Results for crystals of space group R3m: mean nearest-neighbour distance and density of states near the Fermi level

The following table holds the mean nearest-neighbour distance and density of states near the Fermi level of 17 crystals of space group R3m. All values come from calculations with PBEsol in SIESTA.

| crystal | mean nearest-neighbour distance (Å) | DOS within 0.2 eV of the Fermi level (states/eV per atom) |
|---|---|---|
| In2SbP | 2.6352 | 0.05 |
| Si3C | 2.0239 | 0.22 |
| BSbN2 | 1.7420 | 0.23 |
| Ag3Au3Sn2 | 2.8770 | 0.23 |
| CdRuP2 | 2.3057 | 0.81 |
| Si3Ge4Sn | 2.4398 | 0.05 |
| InSbSe3 | 2.8109 | 0.44 |
| Ge2SnPb | 2.6972 | 0.10 |
| ZrPbPI | 2.7837 | 0.66 |
| BeGeSb2 | 2.4931 | 0.11 |
| BeGeAs2 | 2.2999 | 0.04 |
| NiSnSb2 | 2.5466 | 0.66 |
| Cu3AsSe3S | 2.3156 | 0.45 |
| ZnPtSeO | 2.0652 | 0.41 |
| ZrAgS2 | 2.6125 | 0.39 |
| CuBiTe2 | 2.7209 | 0.33 |
| NiAgPI | 2.4102 | 0.60 |

CdRuP2 gives the highest density of states near the Fermi level, 0.81 states/eV per atom. At the other end, BeGeAs2 gives 0.04 states/eV per atom. Comparing the density of states near the Fermi level with the mean nearest-neighbour distance, we see no consistent pattern.

Calculations of this kind leave open whether each crystal can actually be made, and some of the crystals exist only on paper.